## Point defects in crystals that contain oxygen, with calculated gap between filled and empty levels and maximum atomic spin moment

For 10 point defects in crystals that contain oxygen, the gap between filled and empty levels and maximum atomic spin moment given here were computed at the HSE06 level using the unnamed code. All calculations start from structures relaxed with PBEsol.

| crystal | crystal structure | defect | gap between filled and empty levels (eV) | max. spin moment of an atom (μB) |
|---|---|---|---|---|
| MgMn4O6 | P-1 | Cr-doped, cell of 33 atoms | 2.0 | 3.9 |
| LaFeBi2O6 | R3 | Bi vacancy (3-fold site), cell of 29 atoms | 0.4 | 2.8 |
| CoAgO2 | P6_3/mmc | Co vacancy, cell of 31 atoms | 1.5 | 0.8 |
| Ba2In2O5 | Ima2 | In vacancy (4-fold site), cell of 35 atoms | 0.1 | 0.8 |
| SnO2 | P4_2/mnm | Sn vacancy, cell of 23 atoms | 0.0 | 0.6 |
| AlGaO3 | R-3 | Ga vacancy, cell of 39 atoms | 0.6 | 0.6 |
| YGaO3 | R32 | Ga vacancy, cell of 39 atoms | 0.4 | 0.5 |
| KLi4NbO5 | P-1 | Mo-doped, cell of 44 atoms | 2.3 | 0.4 |
| SiO2 | C222_1 | B-doped, cell of 36 atoms | 0.9 | 0.3 |
| Ca2GeO4 | P2_1/c | Cl-doped, cell of 28 atoms | 1.7 | 0.1 |

Among the crystals listed, Mo-doped KLi4NbO5 has the largest gap between filled and empty levels, at 2.3 eV, while the Sn vacancy in SnO2 has the smallest, at 0.0 eV. The gaps between filled and empty levels and maximum atomic spin moments listed here do not follow each other in any evident way.